Computed minimum direct gaps for crystals that contain scandium

The minimum direct gaps shown here for 18 crystals that contain scandium come from RPBE calculations run in GPAW 26.7.0. For the structures, we relied on a prior relaxation with PBEsol. No calculation is needed for the mean atomic mass, since the formula fixes it.

| crystal | structure | mean atomic mass (u) | minimum direct gap (eV) |
|---|---|---|---|
| ScGaSb2 | P3m1 | 89.55 | 0.616 |
| ScGaAs2 | P3m1 | 66.13 | 1.041 |
| ScNbPb2O6 | P4/mmm | 64.83 | 1.426 |
| ScAgS2 | R3m | 54.24 | 1.985 |
| ScAl2In3N6 | P31m | 43.95 | 1.440 |
| ScInO3 | P6_3/mmc | 41.55 | 2.555 |
| Sc2InN3 | P3m1 | 41.13 | 1.779 |
| ScAlInN3 | Imm2 | 38.13 | 2.141 |
| ScAlInN3 | P2_1 | 38.13 | 2.760 |
| ScAlGaInO6 | Cm | 35.25 | 3.014 |
| NaScZr2O6 | I-42m | 34.64 | 3.295 |
| Sc3InO6 | Pc | 34.57 | 3.968 |
| LiScZr2O6 | I-42m | 33.03 | 3.308 |
| ScAl2Ga3N6 | P31m | 32.68 | 2.853 |
| ScGaO3 | P6_3/mmc | 32.54 | 3.140 |
| ScAlGa2O6 | Cm | 30.74 | 3.237 |
| Sc2O3 | Ia-3 | 27.58 | 3.893 |
| ScAlN2 | C2/m | 24.99 | 1.759 |

- In most cases, the crystals with a larger minimum direct gap show a lower mean atomic mass.
- ScAlGaInO6 doesn't follow this tendency: its minimum direct gap is larger than that of ScAlN2 (3.014 eV against 1.759 eV), yet its mean atomic mass is higher (35.25 u against 24.99 u).
- The mean minimum direct gap is 3.093 eV across the 9 crystals that contain oxygen, compared with 1.819 eV across the others.
- The largest minimum direct gap in the table belongs to Sc3InO6, at 3.968 eV, and the smallest minimum direct gap belongs to ScGaSb2, at 0.616 eV.